Here we collect 12 point defects in crystals that contain cadmium and list their change in volume per atom and distance to the site's neighbours. All values were calculated with PBEsol, using GPAW.

```
crystal,crystal structure,defect,change in volume (%),mean distance to neighbours (Å)
KCd13,Fm-3c,"In-doped, cell of 28 atoms",0.5,2.996
Cd,hcp,6.25% Li,-1.3,3.014
Cd2SeS,P3m1,25% As,1.2,2.633
HgCdTe2,R3m,14.3% In,1.1,2.838
MgZn2CdS4,Amm2,"Bi-doped, cell of 32 atoms",2.7,2.768
ZnCd3Se4,P3m1,25% As,-1.3,2.625
Zn4Cd4Te5Se3,Pm,12.5% Ga,-0.1,2.711
Cd4Se3S,Pm,8.33% As,-0.2,2.572
CsCdF3,cubic perovskite,14.3% Al,-1.1,1.859
CdSe,wurtzite,25% Be,-10.1,2.389
Ba3CdF8,Pm,"Lu-doped, cell of 24 atoms",1.5,2.528
MnCdS2,R3m,14.3% In,1.0,2.580
```

In this table there is no clear relation between change in volume per atom and distance to the site's neighbours.